Results for films with (001) faces: density of states near the Fermi level, mean nearest-neighbour distance and work function

Calculations with PBEsol in VASP 6.6.1 gave the density of states near the Fermi level, mean nearest-neighbour distance and work function listed here for 12 films with (001) faces.

```json
[
  {"crystal": "K(001)", "crystal structure": "–", "film": "8 Å, K at the surface", "DOS within 0.2 eV of the Fermi level (states/eV per atom)": 0.900, "mean nearest-neighbour distance (Å)": 4.5349, "work function (eV)": 2.14},
  {"crystal": "Fe2CoPt(001)", "crystal structure": "Cmcm", "film": "4.1 Å", "DOS within 0.2 eV of the Fermi level (states/eV per atom)": 0.838, "mean nearest-neighbour distance (Å)": 2.4039, "work function (eV)": 4.90},
  {"crystal": "Ir(001)", "crystal structure": "–", "film": "10 Å, Ir at the surface", "DOS within 0.2 eV of the Fermi level (states/eV per atom)": 1.016, "mean nearest-neighbour distance (Å)": 2.6499, "work function (eV)": 5.70},
  {"crystal": "Hf2Ag(001)", "crystal structure": "I4/mmm", "film": "17.7 Å", "DOS within 0.2 eV of the Fermi level (states/eV per atom)": 1.071, "mean nearest-neighbour distance (Å)": 2.9517, "work function (eV)": 3.91},
  {"crystal": "Mg3Ru2(001)", "crystal structure": "P4_132", "film": "5.2 Å", "DOS within 0.2 eV of the Fermi level (states/eV per atom)": 0.568, "mean nearest-neighbour distance (Å)": 2.5960, "work function (eV)": 3.95},
  {"crystal": "Ta3Fe(001)", "crystal structure": "–", "film": "13 Å, Fe at the surface", "DOS within 0.2 eV of the Fermi level (states/eV per atom)": 1.296, "mean nearest-neighbour distance (Å)": 2.6892, "work function (eV)": 4.32},
  {"crystal": "Nb2Sn3O10(001)", "crystal structure": "–", "film": "8 Å, Nb at the surface", "DOS within 0.2 eV of the Fermi level (states/eV per atom)": 0.276, "mean nearest-neighbour distance (Å)": 1.9616, "work function (eV)": 3.71},
  {"crystal": "LiGe(001)", "crystal structure": "I4_1/amd", "film": "22.9 Å", "DOS within 0.2 eV of the Fermi level (states/eV per atom)": 0.195, "mean nearest-neighbour distance (Å)": 2.6813, "work function (eV)": 3.40},
  {"crystal": "TaB(001)", "crystal structure": "Cmcm", "film": "6.3 Å", "DOS within 0.2 eV of the Fermi level (states/eV per atom)": 0.365, "mean nearest-neighbour distance (Å)": 2.0539, "work function (eV)": 3.76},
  {"crystal": "CrSb2(001)", "crystal structure": "Pnnm", "film": "7.9 Å", "DOS within 0.2 eV of the Fermi level (states/eV per atom)": 0.670, "mean nearest-neighbour distance (Å)": 2.6385, "work function (eV)": 4.33},
  {"crystal": "Ni2Si(001)", "crystal structure": "Pnma", "film": "14.0 Å", "DOS within 0.2 eV of the Fermi level (states/eV per atom)": 0.464, "mean nearest-neighbour distance (Å)": 2.2902, "work function (eV)": 4.58},
  {"crystal": "Pt2Ir3(001)", "crystal structure": "–", "film": "10 Å, Pt at the surface", "DOS within 0.2 eV of the Fermi level (states/eV per atom)": 1.177, "mean nearest-neighbour distance (Å)": 2.6993, "work function (eV)": 5.66}
]
```

A higher density of states near the Fermi level tended to go with a larger mean nearest-neighbour distance. A counterexample was Fe2CoPt(001) compared with LiGe(001). Its density of states near the Fermi level of 0.838 states/eV per atom exceeded the 0.195 states/eV per atom of LiGe(001), but its mean nearest-neighbour distance of 2.4039 Å was smaller than the 2.6813 Å of LiGe(001).